### The density and volume per atom of crystals of two elements

For 10 crystals of two elements, the following table gives the density and volume per atom as calculated with MACE-MPA-0 in MACE. The mean atomic mass is given by the formula and is not a calculated result.

```
crystal  structure  mean atomic mass (u)  density (g/cm³)  volume per atom (Å³)
TiAu          Pmma                 122.4             11.9                 17.02
OsO2        rutile                  74.1             11.3                 10.87
Co2Sn3       P-4c2                  94.8              8.7                 18.08
HgSe2         Pa-3                 119.5              7.4                 26.95
Ga4C         P-43m                  58.2              5.8                 16.61
VC         WC type                  31.5              5.5                  9.44
Si2Ge        P-3m1                  42.9              3.3                 21.31
Al2O3       P3_121                  20.4              2.7                 12.59
Si7Ge         P3m1                  33.7              2.7                 20.88
VO2         I4/mmm                  27.6              1.9                 24.45
```

TiAu has the highest density in the table, 11.9 g/cm³, and VO2 has the lowest, 1.9 g/cm³. Where the density is higher, the mean atomic mass is mostly higher too. OsO2 and HgSe2 go against this tendency: OsO2 has the higher density (11.3 g/cm³ against 7.4 g/cm³), yet its mean atomic mass is lower (74.1 u against 119.5 u). The lower density of HgSe2 compared with OsO2 comes entirely from volume. Each atom of HgSe2 occupies 26.95 Å³, each atom of OsO2 only 10.87 Å³, and this outweighs the heavier atoms of HgSe2.